For 9 crystals that contain nitrogen we collect here the volume per atom, elastic constant C44 and minimum optical phonon frequency, obtained from calculations with PET-OMAD-S in UPET.

| crystal | volume per atom (Å³) | C44 (GPa) | min. optical phonon at Γ (cm⁻¹) |
|---|---|---|---|
| TaW2MoN4 (P3m1) | 11.90 | 47.3 | 49.0 |
| LuInN2 (P3m1) | 15.78 | 40.7 | 85.8 |
| ZrHf2N2 (R-3m) | 13.79 | 100.6 | 86.2 |
| Hf3CN2 (P6_322) | 11.68 | 120.6 | 120.2 |
| RbN2 (I4/mmm) | 21.75 | 3.3 | 143.2 |
| AlMoN2 (P4/mmm) | 9.32 | 48.7 | 144.0 |
| B3AsPN (P3m1) | 10.35 | 127.6 | 153.9 |
| Ti2VCN2 (I4mm) | 9.18 | 139.1 | 192.7 |
| InBN2 (R3m) | 10.46 | 68.7 | 192.8 |

In this set, no crystal exceeds Ti2VCN2 in elastic constant C44 (139.1 GPa), and none falls below RbN2 (3.3 GPa). The volume per atom and the elastic constant C44 broadly run against each other: where the volume per atom is larger, the elastic constant C44 is usually lower. A counterexample is provided by Hf3CN2 and AlMoN2. With a volume per atom of 11.68 Å³, Hf3CN2 lies above AlMoN2 at 9.32 Å³, but its elastic constant C44, at 120.6 GPa, is higher than the 48.7 GPa found for AlMoN2. It is instructive to look at AlMoN2 and Ti2VCN2. Their volume per atom hardly differs (9.32 Å³, 9.18 Å³), but the elastic constant C44 of AlMoN2 is 48.7 GPa and that of Ti2VCN2 is 139.1 GPa. Calculations of this kind do not tell us whether all of these crystals can be made, and some of them exist only on paper.